Computed work function and density of states near the Fermi level for films that contain copper

Below: work function and density of states near the Fermi level for 11 films that contain copper, as calculated with vdW-DF-cx in SIESTA 5.4.2. Structures used here came from an earlier relaxation with PBEsol.

| crystal | crystal structure | film | work function (eV) | DOS within 0.2 eV of the Fermi level (states/eV per atom) |
|---|---|---|---|---|
| AlCu(11-20) | WC type | 4.1 Å | 4.1 | 0.4 |
| Co2CuAg(010) | Cm | 5.2 Å | 4.2 | 1.0 |
| CuAu2Sn3(10-10) | P-3m1 | 11.1 Å | 4.3 | 0.5 |
| Al2Cu(101) | I4/mcm | 7.5 Å | 4.4 | 0.4 |
| CoCu2Au3Sn6(10-10) | P-3m1 | 3.6 Å | 4.4 | 0.7 |
| Cu3Sn(0001) | P6_3/mmc | 4.3 Å | 4.5 | 0.5 |
| NiCu(001) | C2/m | 8.5 Å | 4.6 | 1.2 |
| Fe3Ni5Cu2(110) | – | 9 Å, Cu at the surface | 4.7 | 0.8 |
| CoCu(100) | C2/m | 16.2 Å | 4.8 | 1.0 |
| Co3Cu(001) | – | 8 Å, Cu at the surface | 4.9 | 1.1 |
| CuRu3(111) | Cu3Au type | 4.3 Å | 5.1 | 1.4 |

For the 3 crystals that contain tin, the mean density of states near the Fermi level came to 0.6 states/eV per atom. For the remaining crystals it came to 0.9 states/eV per atom. Crystals with a larger work function mostly had a higher density of states near the Fermi level as well. Against this tendency, the density of states near the Fermi level of Cu3Sn(0001) (0.5 states/eV per atom) was lower than that of Co2CuAg(010) (1.0 states/eV per atom), even though Cu3Sn(0001) had the larger work function (4.5 eV against 4.2 eV).